Computed net spin moments per atom for a set of crystals of four elements

The following table contains calculated values of net spin moments per atom for 11 crystals of four elements. The calculations were carried out in VASP 6.6.1 with LAK. For the relaxation of the crystal structures, which was done before these calculations, r2SCAN had been used. No calculation is needed for the mean atomic mass, since it follows from the formula of each crystal.

```
crystal            net moment per atom (μB)  mean atomic mass (u)
InNi3Au3Sn (Pmm2)                      0.20                   125
Mn2Fe4CoNi (P4mm)                      2.61                    56
La6TiVO12 (P-62m)                      0.10                    56
LiHf2FeO6 (Amm2)                       0.50                    52
KLaRu2O6 (I-42m)                       0.40                    48
La3Sc2TiO9 (Cmmm)                      0.06                    47
Zr2NbVO8 (I-4)                         0.17                    38
HfTi2VO8 (P-4m2)                       0.08                    38
TiCrCN (Cm)                            0.00                    31
Sc2MnFeO6 (R-3)                        0.70                    30
Li2Mn3GaO8 (R-3m)                      0.57                    27
```

No clear relation between net spin moment per atom and mean atomic mass can be seen in this table. The net spin moment per atom ranges from 0.00 μB for TiCrCN to 2.61 μB for Mn2Fe4CoNi. The table can be split into the 3 crystals that contain manganese and the rest. The mean net spin moment per atom is 1.29 μB for the first group and 0.19 μB for the second.